## Films with (100) faces compared by electron affinity, ionisation energy and minimum direct gap

The 11 films with (100) faces in this table are compared by electron affinity, ionisation energy and minimum direct gap. The calculations used HSEsol and were run in VASP. Before these calculations, the structures had been relaxed with a different method, PBEsol.

```
crystal           crystal structure                   film  electron affinity (eV)  ionisation energy (eV)  minimum direct gap (eV)
GaInAs2(100)                 Pmn2_1                  4.2 Å                   3.452                   5.652                    2.212
Al2O3(100)                     C2/m                 11.5 Å                   2.131                   8.275                    6.289
Al3Ga2As3P2(100)               Imm2                  7.9 Å                   4.062                   5.791                    2.215
ZrTiO4(100)                   I-4m2                  3.9 Å                   3.046                   8.322                    5.569
Pb2SeS(100)                  Pmn2_1                  8.6 Å                   3.401                   4.944                    1.648
HfTiO4(100)                      C2                  7.3 Å                   4.148                   8.840                    4.692
PaSbP(100)                        –  9 Å, P at the surface                   4.123                   4.476                    0.482
YSc2InN4(100)                 I-4m2                 11.6 Å                   2.400                   4.333                    1.933
TiO2(100)                  I4_1/amd                  7.5 Å                   4.457                   8.286                    4.306
ZnHg2Te2Se(100)                Imm2                  8.8 Å                   4.189                   5.571                    1.382
GaInS2(100)                  Pmn2_1                  3.8 Å                   4.308                   6.157                    2.115
```

In most of the table, where the ionisation energy is higher, the minimum direct gap is larger as well. Compare HfTiO4(100) (ionisation energy 8.840 eV, minimum direct gap 4.692 eV) with Al2O3(100) (ionisation energy 8.275 eV, minimum direct gap 6.289 eV). The ionisation energy is higher for HfTiO4(100), but the minimum direct gap is smaller, contrary to the tendency. Likewise, ZnHg2Te2Se(100) has a higher ionisation energy than YSc2InN4(100) (5.571 eV versus 4.333 eV), while the minimum direct gap of ZnHg2Te2Se(100) is smaller (1.382 eV versus 1.933 eV).